# Point defects in crystals that contain oxygen, maximum atomic spin moment and gap between filled and empty levels

The table holds the maximum atomic spin moment and gap between filled and empty levels of 9 point defects in crystals that contain oxygen. All values are my own calculations with HSE06@PBE, run in GPAW 26.7.0. The crystal structures were relaxed beforehand with r2SCAN, not with the method used here.

```
crystal   crystal structure                            defect  max. spin moment of an atom (μB)  gap between filled and empty levels (eV)
Y2O3                   R-3c  H interstitial, cell of 31 atoms                              0.17                                      2.63
SiO2                 P3_221                          16.7% Sb                              0.20                                      1.46
NaReO4               I4_1/a                           6.25% N                              0.25                                      1.68
SiGeO4                   Cm                           16.7% B                              0.25                                      1.79
Ta2O5                  C2/c      Ta vacancy, cell of 27 atoms                              0.28                                      3.00
MgCdS2O8               Amm2                           12.5% N                              0.28                                      2.32
CaCO3                  R-3c         N-doped, cell of 40 atoms                              0.28                                      3.45
LiTaO3                  R3c        Hg-doped, cell of 70 atoms                              0.36                                      1.23
KNbO3                   R3m        Ru-doped, cell of 35 atoms                              1.76                                      2.44
```

The gap between filled and empty levels and the maximum atomic spin moment appear unrelated here. Ru-doped KNbO3 has the largest maximum atomic spin moment in the table, 1.76 μB, and the H interstitial in Y2O3 the smallest, 0.17 μB.